We run the unnamed code with r2SCAN+D3(BJ)-ATM on 7 crystals that contain carbon and report their calculated minimum direct gap, mean nearest-neighbour distance and effective electron mass in the table.

```
crystal	structure	minimum direct gap (eV)	mean nearest-neighbour distance (Å)	electron mass (mₑ)
Ga4C3	R-3m	1.5	2.0028	0.215
Sn2CO6	C222	2.4	1.6210	0.426
Ge2CO6	C222	4.3	1.5325	0.480
Si2CO6	C222	6.8	1.4740	0.540
SnH9C3Br	P2_1/m	4.9	1.2697	0.568
SeC2S2N2	Pnma	2.6	1.4621	0.788
H16C11O2	P-1	3.1	1.1513	1.002
```

Where the effective electron mass is larger, the mean nearest-neighbour distance is usually smaller. SeC2S2N2 and SnH9C3Br run against this tendency: SeC2S2N2 has the larger effective electron mass of the two (0.788 mₑ against 0.568 mₑ), yet its mean nearest-neighbour distance, 1.4621 Å, is larger than that of SnH9C3Br, 1.2697 Å. Along the series Si2CO6 1.4740 Å, Ge2CO6 1.5325 Å, Sn2CO6 1.6210 Å, the mean nearest-neighbour distance rises at each step down the group.